Calculated lattice parameter a and density of crystals with the zinc-blende structure

For 19 crystals with the zinc-blende structure, the table reports lattice parameter a and density as obtained from calculations with PET-OMat-S. These calculations were carried out in UPET. Mean atomic masses are fixed by the composition. They do not depend on the calculations.

<table>
<tr><th>crystal</th><th>mean atomic mass (u)</th><th>a (Å)</th><th>density (g/cm³)</th></tr>
<tr><td>BiSb</td><td>165.37</td><td>7.1479</td><td>6.016</td></tr>
<tr><td>CdSb</td><td>117.09</td><td>6.5483</td><td>5.540</td></tr>
<tr><td>AgS</td><td>69.97</td><td>5.6957</td><td>5.030</td></tr>
<tr><td>BAs</td><td>42.87</td><td>4.8180</td><td>5.091</td></tr>
<tr><td>BSb</td><td>66.28</td><td>5.2740</td><td>6.003</td></tr>
<tr><td>CdO</td><td>64.20</td><td>5.1520</td><td>6.237</td></tr>
<tr><td>CuCl</td><td>49.50</td><td>5.4034</td><td>4.168</td></tr>
<tr><td>AgI</td><td>117.39</td><td>6.6282</td><td>5.355</td></tr>
<tr><td>VSi</td><td>39.51</td><td>5.5438</td><td>3.081</td></tr>
<tr><td>NaS</td><td>27.52</td><td>6.3679</td><td>1.416</td></tr>
<tr><td>AgTe</td><td>117.73</td><td>6.3330</td><td>6.157</td></tr>
<tr><td>ZnN</td><td>39.69</td><td>4.5773</td><td>5.498</td></tr>
<tr><td>CoSi</td><td>43.51</td><td>5.0829</td><td>4.401</td></tr>
<tr><td>NiGe</td><td>65.66</td><td>5.3157</td><td>5.807</td></tr>
<tr><td>CrSb</td><td>86.88</td><td>6.1275</td><td>5.017</td></tr>
<tr><td>NiS</td><td>45.38</td><td>5.0218</td><td>4.760</td></tr>
<tr><td>AgBr</td><td>93.89</td><td>6.3114</td><td>4.961</td></tr>
<tr><td>TiAs</td><td>61.39</td><td>5.7576</td><td>4.273</td></tr>
<tr><td>AgSe</td><td>93.42</td><td>5.9663</td><td>5.843</td></tr>
</table>

At 7.1479 Å, the lattice parameter a of BiSb is the largest in the set. At 4.5773 Å, that of ZnN is the smallest. The data show a tendency for the lattice parameter a and the mean atomic mass to move together. A crystal with a larger lattice parameter a mostly has a higher mean atomic mass. NaS runs against this tendency when compared with BSb. Its lattice parameter a is larger, with 6.3679 Å as opposed to 5.2740 Å. Its mean atomic mass, however, is lower, with 27.52 u as opposed to 66.28 u.